### Density of states near the Fermi level and surface energy of films with (11-20) faces that contain silver

This table records the calculated density of states near the Fermi level and surface energy for 6 films with (11-20) faces that contain silver. All calculations were done with PBE in CP2K 2026.2.

```
crystal            crystal structure   film  DOS within 0.2 eV of the Fermi level (states/eV per atom)  surface energy (J/m²)
Al3CoNiAg(11-20)                P3m1  8.4 Å                                                       0.61                    1.3
AlAgTe2(11-20)                  R-3m  6.1 Å                                                       0.35                    0.4
InAg2(11-20)                    R-3m  7.8 Å                                                       0.33                    0.5
LaCuAg(11-20)                  P-6m2  6.9 Å                                                       1.00                    1.0
AgSnSe2(11-20)                  R-3m  6.1 Å                                                       0.25                    0.4
Cd2AgAuSb2(11-20)                R3m  7.1 Å                                                       0.40                    0.5
```

The surface energy and the density of states near the Fermi level mostly rose together: crystals with a higher surface energy generally showed a higher density of states near the Fermi level. Al3CoNiAg(11-20) did not follow this tendency. Its surface energy was higher than that of LaCuAg(11-20) (1.3 J/m² against 1.0 J/m²), yet its density of states near the Fermi level was lower, at 0.61 states/eV per atom against 1.00 states/eV per atom.